Crystals of space group Cm: formation energy and band gap

These are my r2SCAN+D3(BJ) results from GPAW 26.7.0 for 9 crystals of space group Cm, listing the formation energy and band gap of each.

```
crystal,formation energy (eV/atom),band gap (eV)
Ga2In2SeS3,-0.752,1.406
Sn3Se2S4,-0.544,1.099
HfSn2SeS5,-0.959,0.968
Ga4Te3S,-0.493,0.899
Ga3InTe2SeS,-0.506,0.673
BiSbSe3,-0.351,0.395
ZrHfTaS6,-1.659,0.000
ReWMo2S8,-0.904,0.000
Pt4Te3Se4S,-0.414,0.000
```

I get the highest formation energy for BiSbSe3, -0.351 eV/atom, and the lowest formation energy for ZrHfTaS6, -1.659 eV/atom. I can't see any clear relation between the band gap and the formation energy in this table. I get a mean formation energy of -0.588 eV/atom for the 6 crystals that contain selenium and -1.019 eV/atom for all others.